For 14 crystals of space group C2/c, the band gaps were calculated with GPAW at the LDA level. The results are given in the table. The calculations were based on structures relaxed in advance with PBE. Unlike the other quantities, the mean atomic mass follows from the composition alone and was not obtained from the calculations.

```json
[
  {"crystal": "PtRu2", "mean atomic mass (u)": 132.4, "band gap (eV)": 0.00},
  {"crystal": "RhRu2", "mean atomic mass (u)": 101.7, "band gap (eV)": 0.00},
  {"crystal": "Ru2Mo", "mean atomic mass (u)": 99.4, "band gap (eV)": 0.00},
  {"crystal": "HfTaMoC3", "mean atomic mass (u)": 81.9, "band gap (eV)": 0.00},
  {"crystal": "Zn2As3I", "mean atomic mass (u)": 80.4, "band gap (eV)": 0.82},
  {"crystal": "NaBiO2", "mean atomic mass (u)": 66.0, "band gap (eV)": 1.10},
  {"crystal": "MgZn2", "mean atomic mass (u)": 51.7, "band gap (eV)": 0.00},
  {"crystal": "TiSiGe", "mean atomic mass (u)": 49.5, "band gap (eV)": 0.00},
  {"crystal": "NaSbO2", "mean atomic mass (u)": 44.2, "band gap (eV)": 1.43},
  {"crystal": "Ga2Ge2O7", "mean atomic mass (u)": 36.1, "band gap (eV)": 2.36},
  {"crystal": "Sc2Ge2O7", "mean atomic mass (u)": 31.6, "band gap (eV)": 4.04},
  {"crystal": "Si2SnO6", "mean atomic mass (u)": 30.1, "band gap (eV)": 2.69},
  {"crystal": "MgGeO3", "mean atomic mass (u)": 29.0, "band gap (eV)": 2.42},
  {"crystal": "Ca3Al2N4", "mean atomic mass (u)": 25.6, "band gap (eV)": 2.46}
]
```

Crystals with a higher mean atomic mass tend to have a smaller band gap. Zn2As3I goes against this: its mean atomic mass is higher than that of TiSiGe (80.4 u against 49.5 u), yet its band gap is larger (0.82 eV against 0.00 eV). The mean band gap is 2.34 eV for the 6 crystals that contain oxygen and 0.41 eV for those that do not.